Computed effective electron mass and minimum direct gap of selected crystals that contain carbon

Listed below are the effective electron mass and minimum direct gap of 7 crystals that contain carbon. All values were calculated at the PW91 level, with GPAW used throughout. The crystal structures had been relaxed beforehand with PBE.

\begin{tabular}{lrrr}
\hline
crystal & structure & electron mass (mₑ) & minimum direct gap (eV) \\
\hline
CdCO3 & R-3c & 0.566 & 3.548 \\
K2PtC2 & P-3m1 & 0.266 & 0.981 \\
Ge2CO6 & C222 & 0.482 & 3.406 \\
Rb2PtC2 & P-3m1 & 0.300 & 1.110 \\
SnCO4 & Cc & 0.661 & 1.808 \\
Si2CO6 & C222 & 0.547 & 6.140 \\
Sn2CO6 & C222 & 0.412 & 1.662 \\
\hline
\end{tabular}

Among the crystals listed, the effective electron mass is largest for SnCO4, at 0.661 mₑ, and smallest for K2PtC2, at 0.266 mₑ. Where the effective electron mass is larger, the minimum direct gap is mostly larger too. SnCO4 goes against this: its effective electron mass is larger than that of Si2CO6 (0.661 mₑ against 0.547 mₑ), yet its minimum direct gap is smaller (1.808 eV against 6.140 eV). In the series Si2CO6 0.547 mₑ, Ge2CO6 0.482 mₑ, Sn2CO6 0.412 mₑ, where a single element is replaced by the next element down its group, the effective electron mass falls at each step.